What follows are calculated density and mean nearest-neighbour distance for 7 crystals that contain tantalum. I did the calculations in VASP at the PBE level.

```
crystal,structure,density (g/cm³),mean nearest-neighbour distance (Å)
TaAl5CuW,P4/mmm,7.7,2.69
Ta5NbPtIr,Pmm2,16.6,2.65
ScTi4TaGa8,C2/m,7.0,2.65
ZrTaNb2N4,P4mm,9.6,2.22
TaAgN2,R-3m,9.6,2.11
Na4Ta3SbO12,P-1,6.5,2.08
TaNO,P2_1/c,10.7,2.04
```

Mean nearest-neighbour distance and density don't seem to be connected here in any obvious way. The mean nearest-neighbour distance ranges from 2.04 Å for TaNO up to 2.69 Å for TaAl5CuW.

Keep in mind that a calculation like this does not show whether each crystal can be made, and a few exist only on paper.